Crystals that contain tin: minimum optical phonon frequency, maximum zone-centre phonon frequency without LO shift and mean nearest-neighbour distance

Listed here are minimum optical phonon frequency, maximum zone-centre phonon frequency without LO shift and mean nearest-neighbour distance for 13 crystals that contain tin. They were obtained from calculations with LAMMPS 22 Jul 2025 at the rigid-ion Morse level. The mean atomic mass is not a calculated quantity. It follows directly from the chemical formula.

```
crystal	structure	mean atomic mass (u)	min. optical phonon at Γ (cm⁻¹)	max. phonon at Γ, no LO shift (cm⁻¹)	mean nearest-neighbour distance (Å)
Ba7CaSn8O24	Pm-3m	58.38	36.12	834.70	2.22
Ba2SrSn3O9	P4/mmm	57.49	81.60	735.76	2.22
Sr2ZrSnO6	Fm-3m	48.12	-118.98	934.31	2.21
BaCaSnO4	Cmc2_1	51.44	-134.24	852.79	2.17
Ca3ZrSn2O9	Cmmm	39.52	-130.07	1005.50	2.16
BaSr2MgSn2O8	P-3m1	50.16	-140.70	860.60	2.06
MgSnO3	R32	38.20	182.07	765.16	2.03
TiSn3O8	Immm	44.33	130.23	878.80	2.00
BaAl2SnO6	R32	40.60	-174.26	847.48	1.98
Zr2GeSnO8	I-4	41.81	-59.35	876.51	1.91
SiGe2SnO8	Cmm2	35.00	132.93	964.72	1.86
Si2GeSnO8	Imm2	31.29	-207.82	1025.36	1.84
Zr2SiSnO8	I-4m2	38.10	-79.86	1025.74	1.80
```

In general, the maximum zone-centre phonon frequency without LO shift is lower where the mean atomic mass is higher. The relation is a tendency, not a rule. The tendency does not hold for Sr2ZrSnO6 compared with MgSnO3. With a higher mean atomic mass (48.12 u, against 38.20 u for MgSnO3), Sr2ZrSnO6 has a higher maximum zone-centre phonon frequency without LO shift, 934.31 cm⁻¹ against 765.16 cm⁻¹. A negative value in this table stands for an imaginary phonon frequency and means that the structure is unstable in this form. Not all of these crystals are known to be obtainable, and calculations of this kind cannot settle this. Some exist only on paper.